For 16 crystals that contain oxygen we have calculated the mean nearest-neighbour distance and density with PET-MAD-S 1.6, using UPET 0.3.1, and the results are collected in the following table. The mean atomic mass in the table is not a result of the calculations but follows directly from the formula.

```
crystal	mean nearest-neighbour distance (Å)	mean atomic mass (u)	density (g/cm³)
SrCuO2 (Cmcm)	2.0375	45.8	5.3
CrW2MoO12 (Imm2)	1.7587	44.2	5.3
BaSrTi2O6 (R3m)	2.0514	41.7	5.5
ZnCdW2O8 (P2)	1.8829	56.1	7.9
Zr2HfNbO8 (P-4m2)	2.0627	48.5	7.3
Li2TiO3 (Immm)	1.9722	18.3	3.6
MgZn5O6 (P3m1)	1.9689	37.3	5.2
V2O5 (Cmmm)	1.8032	26.0	3.8
SiO2 (C2)	1.6128	20.0	2.0
BeSO4 (I-4)	1.4978	17.5	2.5
MgO (P6_3/mmc)	2.0112	20.2	3.0
VSbO5 (Amm2)	1.8171	36.1	4.7
CdTiO3 (R-3)	1.9474	41.7	5.9
Nb3SnPb2O9 (P4/mmm)	2.1884	63.7	8.0
W18O49 (P2/m)	1.8838	61.1	7.7
Sr2LiReO6 (Fm-3m)	2.0694	46.4	6.4
```

Of the crystals in the table, Nb3SnPb2O9 has the highest density, 8.0 g/cm³, and SiO2 the lowest, 2.0 g/cm³. We can see a general tendency here: where the mean atomic mass is higher, the density is mostly higher as well. Looking closely, SrCuO2 and CdTiO3 do not fit the pattern. The mean atomic mass is 45.8 u for SrCuO2 and 41.7 u for CdTiO3, while the density is 5.3 g/cm³ for SrCuO2 and 5.9 g/cm³ for CdTiO3, so the density of SrCuO2 is lower. Here SrCuO2 is less dense than CdTiO3 in spite of its heavier atoms. The explanation is the volume per atom, 14.254 Å³ for SrCuO2 against 11.792 Å³ for CdTiO3, since density is the mean atomic mass divided by this volume. Averaging over the 3 crystals that contain tungsten, we obtain a density of 7.0 g/cm³, whereas the rest of the table gives 4.9 g/cm³.